For 6 crystals that contain tellurium, the table gives the band gap and effective hole mass as calculated with PBE using GPAW 26.7.0. The mean atomic mass is derived from the formula alone.

| crystal | structure | mean atomic mass (u) | band gap (eV) | hole mass (mₑ) |
|---|---|---|---|---|
| Pb12TeSeS10 | C2/m | 125.6 | 0.36 | 0.1 |
| Ga2Tl2Te3Se | Cmmm | 126.2 | 0.49 | 0.5 |
| Be2CdHgTe4 | P3m1 | 105.2 | 0.81 | 0.2 |
| AlGaCdTe4 | I-4 | 102.8 | 1.47 | 0.3 |
| CsAlTeSe | Fmmm | 91.6 | 2.16 | 0.6 |
| LiTeH | Pmc2_1 | 45.2 | 2.21 | 0.6 |

Where the mean atomic mass is higher, the band gap is usually smaller. Ga2Tl2Te3Se has a higher mean atomic mass than Pb12TeSeS10 (126.2 u against 125.6 u). Its band gap, at 0.49 eV, is nevertheless larger than the 0.36 eV of Pb12TeSeS10. The largest band gap is found for LiTeH and the smallest for Pb12TeSeS10, with 2.21 eV and 0.36 eV.